Calculated density and volume per atom for 11 crystals of three elements follow. Method: SevenNet-l3i5, program: SevenNet. Mean atomic mass follows directly from composition and needs no calculation.

```
crystal            density (g/cm³)  mean atomic mass (u)  volume per atom (Å³)
Hf3TiN4 (Imm2)                11.8                    80                 11.27
ReMoP2 (P-3m1)                 9.9                    86                 14.44
BiOF (R-3m)                    8.5                    81                 15.96
LaPd2As2 (I4/mmm)              8.3                   100                 19.96
CdHgO2 (R3m)                   8.0                    86                 17.88
Cu4HN (P-43m)                  6.9                    45                 10.83
HfMo3O8 (Immm)                 6.7                    50                 12.34
Ta3NbO10 (Pm)                  6.6                    57                 14.22
La4N2O3 (Pnnm)                 6.6                    70                 17.66
YTiO3 (R3c)                    5.0                    37                 12.22
SiAs2O5 (Cmc2_1)               3.8                    32                 14.18
```

At the top of the volume per atom range is LaPd2As2 with 19.96 Å³. At the bottom is Cu4HN with 10.83 Å³. As a rule, the volume per atom is larger in crystals whose mean atomic mass is higher. Hf3TiN4 and SiAs2O5 go against this tendency. Hf3TiN4 has the higher mean atomic mass (80 u against 32 u), yet its volume per atom is smaller: 11.27 Å³ against 14.18 Å³. The mean atomic mass of Hf3TiN4 and BiOF is almost equal, 80 u and 81 u. Their volume per atom differs clearly: 11.27 Å³ against 15.96 Å³.